The maximum atomic spin moments of the 12 crystals of space group P2_1/c that contain oxygen in the following table are calculated values, obtained with PBE+U as implemented in VASP. Unlike the other columns, the mean atomic mass is derived from the formula rather than calculated.

```
crystal	max. spin moment of an atom (μB)	mean atomic mass (u)
La2TlCoO6	3.0	63.7
Rb6Mn2O7	2.9	49.0
Ca2MnIrO6	4.1	42.3
Cs4Rb2V2O7	0.9	61.1
CrSnO4	0.0	39.1
K6Mn2O7	2.9	30.4
NiPb2B2O6	1.8	53.7
Rb2K2V2O5	1.9	39.2
Ti2NiAs2O10	1.8	31.0
VNiSb2O6	1.8	44.9
Cs6Mn2O7	2.9	68.0
CoNiSiO4	2.8	30.0
```

Among the entries, Ca2MnIrO6 has the largest maximum atomic spin moment at 4.1 μB, while CrSnO4 has the smallest, at 0.0 μB. Across these entries, the mean atomic mass does not follow the maximum atomic spin moment in any recognizable way. A mean maximum atomic spin moment of 3.2 μB is found for the 4 crystals that contain manganese, against 1.8 μB for all other entries.